**Crystals that contain potassium: volume per atom and band gap**

Using Quantum ESPRESSO 7.5 with LDA, we calculated the volume per atom and band gap for 13 crystals that contain potassium. The table shows what came out. The mean atomic mass in the table is not a result of the calculations. It follows directly from the formula.

| crystal | structure | mean atomic mass (u) | volume per atom (Å³) | band gap (eV) |
|---|---|---|---|---|
| K2NbSbO6 | Fm-3m | 38.9 | 12.3 | 2.58 |
| K2SiF6 | Fm-3m | 24.5 | 13.1 | 7.85 |
| KGaF4 | I-4m2 | 30.8 | 14.3 | 5.26 |
| KTiCuN2 | P-4m2 | 35.7 | 14.9 | 1.11 |
| KMo3S3 | P6_3/m | 60.4 | 19.5 | 0.00 |
| CsKO | half-Heusler | 62.7 | 23.6 | 1.82 |
| K2SnAs2S6 | P-3 | 49.0 | 24.1 | 1.23 |
| KMo3Te3 | P6_3/m | 101.4 | 24.7 | 0.00 |
| KNbSe3 | R3m | 73.8 | 25.5 | 0.00 |
| K2SnBi2S6 | P-31m | 73.4 | 26.3 | 0.99 |
| KAlTe2 | I4/mcm | 80.3 | 29.5 | 1.49 |
| Cs3KCl4 | Im-3m | 72.5 | 29.9 | 4.67 |
| K2Se | antifluorite | 52.4 | 34.2 | 2.09 |

Of the crystals in the table, K2Se has the largest volume per atom, at 34.2 Å³, and K2NbSbO6 has the smallest volume per atom, at 12.3 Å³. The mean atomic mass and the volume per atom mostly rise together here. Not every pair fits. KMo3Te3 has a mean atomic mass of 101.4 u and K2Se one of 52.4 u, so the mean atomic mass of KMo3Te3 is higher, but the volume per atom of KMo3Te3 is smaller: 24.7 Å³, compared with 34.2 Å³ for K2Se.